### Results on extinction coefficient at 193 nm and reflectance at 589 nm for crystals that contain arsenic

The table below lists the extinction coefficient at 193 nm and reflectance at 589 nm of 8 crystals that contain arsenic, as calculated with LDA in Elk. The geometries were not relaxed in the present calculations. They had been relaxed earlier with r2SCAN.

\begin{tabular}{lrrr}
\hline
crystal & structure & extinction coefficient at 193 nm & reflectance at 589 nm (\%) \\
\hline
Ba3AsPS8 & P3m1 & 1.869 & 21.7 \\
Ba3As2S8 & P-3m1 & 2.072 & 23.0 \\
CaMg2AsN & P4/mmm & 1.905 & 36.5 \\
GaInSbAs & Pmm2 & 2.166 & 40.2 \\
ZnBeSn2As4 & I-42m & 2.331 & 40.7 \\
ZnBePb2As4 & I-42m & 2.151 & 41.4 \\
GaBSbAs & Pmm2 & 2.621 & 42.5 \\
Al7InAs8 & P-3m1 & 2.759 & 59.5 \\
\hline
\end{tabular}

The highest extinction coefficient at 193 nm in the table belongs to Al7InAs8 (2.759), the lowest to Ba3AsPS8 (1.869). Crystals with a higher reflectance at 589 nm tend to have a higher extinction coefficient at 193 nm as well, although the relation is not strict. This does not hold for CaMg2AsN and Ba3As2S8. The reflectance at 589 nm is 36.5 % for CaMg2AsN and 23.0 % for Ba3As2S8, while the extinction coefficient at 193 nm is 1.905 and 2.072, so the extinction coefficient at 193 nm of CaMg2AsN is lower.